**Mean nearest-neighbour distance and density of crystals of the CsCl type**

The table lists the mean nearest-neighbour distance and density of 12 crystals of the CsCl type, as calculated with MACE-MPA-0 in MACE 0.3.16. Unlike the other values, the mean atomic mass is obtained from the formula alone.

```
crystal  mean nearest-neighbour distance (Å)  density (g/cm³)  mean atomic mass (u)
BaCu                                    3.43              5.3                 100.4
RbI                                     3.88              3.9                 106.2
NbAg                                    2.88              9.1                 100.4
EuMg                                    3.49              4.5                  88.1
TaRu                                    2.74             14.7                 141.0
YRh                                     2.98              7.8                  95.9
TiFe                                    2.56              6.7                  51.9
CoPd                                    2.61             10.0                  82.7
HfTa                                    2.98             14.7                 179.7
KI                                      3.77              3.4                  83.0
NbPt                                    2.83             13.7                 144.0
CsI                                     4.05              4.2                 129.9
```

The largest mean nearest-neighbour distance in the table is found for CsI (4.05 Å), the smallest for TiFe (2.56 Å). Crystals with a higher density tend to have a smaller mean nearest-neighbour distance. An exception is HfTa: its density is higher than that of TiFe (14.7 g/cm³ against 6.7 g/cm³), yet its mean nearest-neighbour distance is larger (2.98 Å against 2.56 Å). In the series KI 3.77 Å, RbI 3.88 Å, CsI 4.05 Å, one element moves down its group at each step, and the mean nearest-neighbour distance rises each time.